Results for crystals of space group P-6m2: volume per atom and density

This table holds calculated values of the volume per atom and density for 10 crystals of space group P-6m2, obtained with PET-OMAD-S+D3(BJ) in UPET 0.3.1. The column for mean atomic mass comes from the formula alone and not from the calculations.

```
crystal	mean atomic mass (u)	volume per atom (Å³)	density (g/cm³)
W2Se3S	106.11	18.23	9.668
Lu2GaInSe6	100.83	25.42	6.587
WMoSe2S2	83.64	17.48	7.946
AlGa3B4Sb4N4	51.40	16.01	5.332
SrCaO2	39.92	14.53	4.563
AlGa3B4As4N4	39.69	15.01	4.390
GeSiC2	31.18	14.10	3.673
AlGa3B4P4N4	28.71	13.96	3.415
YBe2N2Cl	28.40	11.24	4.196
AlB7N8	13.42	9.86	2.261
```

The table shows a general tendency for the volume per atom to increase along with the mean atomic mass, although not in every case. An exception is W2Se3S: its mean atomic mass of 106.11 u is higher than that of Lu2GaInSe6 (100.83 u), while its volume per atom of 18.23 Å³ is smaller than that of Lu2GaInSe6 (25.42 Å³).